### Calculated band gap, density and phonon-limited hole mobility at 300 K for crystals that contain tellurium

We calculated the band gap, density and phonon-limited hole mobility at 300 K of 14 crystals that contain tellurium with r2SCAN in VASP. The table gives the values. The mobility also draws on other calculations: HSE06 bands from VASP, and GGA electron–phonon couplings from Quantum ESPRESSO.

```
crystal,structure,band gap (eV),density (g/cm³),hole mobility at 300 K (cm²/(V s))
MgTe,wurtzite,3.159,3.739,28.0
Mg2TeSe,P-4m2,2.534,3.560,42.9
Mg2TeSe,P3m1,2.402,3.556,34.1
Be2TeSe,P-4m2,2.284,4.683,473.4
SrMgTe2,R-3m,2.212,4.807,57.5
Sr2TeSe,R-3m,2.185,4.631,39.4
Sr2CaTe3,P-3m1,2.071,4.596,52.1
MgCdTe2,P-4m2,1.992,4.716,48.4
Ca2TeSe,R-3m,1.960,4.061,62.8
ZnTe,wurtzite,1.842,5.607,150.7
ZnTe,zinc blende,1.790,5.605,143.8
ZnCdTeSe,Pmm2,1.012,5.570,129.3
Mg2TeS,R-3m,0.885,3.977,68.7
ScRhTe,half-Heusler,0.794,7.379,558.6
```

A higher phonon-limited hole mobility at 300 K tended to go with a higher density in this set. Against this tendency, Mg2TeS had a higher phonon-limited hole mobility at 300 K than MgCdTe2 (68.7 cm²/(V s) against 48.4 cm²/(V s)) but a density that was lower (3.977 g/cm³ against 4.716 g/cm³). The highest phonon-limited hole mobility at 300 K in the table was found for ScRhTe (558.6 cm²/(V s)), the lowest phonon-limited hole mobility at 300 K for MgTe (28.0 cm²/(V s)).